### Crystals that contain tin compared by density, effective electron mass, effective hole mass and Young's modulus

We take 8 crystals that contain tin and compare their density, effective electron mass, effective hole mass and Young's modulus, calculated with PBE using the unnamed plane-wave code.

```
crystal            density (g/cm³)  electron mass (mₑ)  hole mass (mₑ)  Young's modulus (GPa)
SiGe4SnN8 (R3m)                6.2                0.24             0.7                  369.1
SiGe2SnO8 (P-1)                5.8                0.24             1.4                  308.2
Si14Ge4SnC (P1)                3.3                0.29             0.2                  145.6
ZrHfSn2O8 (Pmmm)               6.9                0.30             1.8                  233.8
HfSi2SnO8 (I-4m2)              6.0                0.41             2.4                  239.5
SiGe2SnO8 (P1)                 3.5                0.55             3.8                   42.9
Si2GeSnO8 (C2)                 3.2                0.63             3.7                   46.7
TiSnP2N6 (Imm2)                3.8                0.79             0.9                  151.6
```

A higher Young's modulus usually comes with a higher density here, with some exceptions. The trend fails for SiGe2SnO8 (P-1) and ZrHfSn2O8. SiGe2SnO8 (P-1) leads in Young's modulus, 308.2 GPa to 233.8 GPa, and yet its density of 5.8 g/cm³ is lower than the 6.9 g/cm³ of ZrHfSn2O8.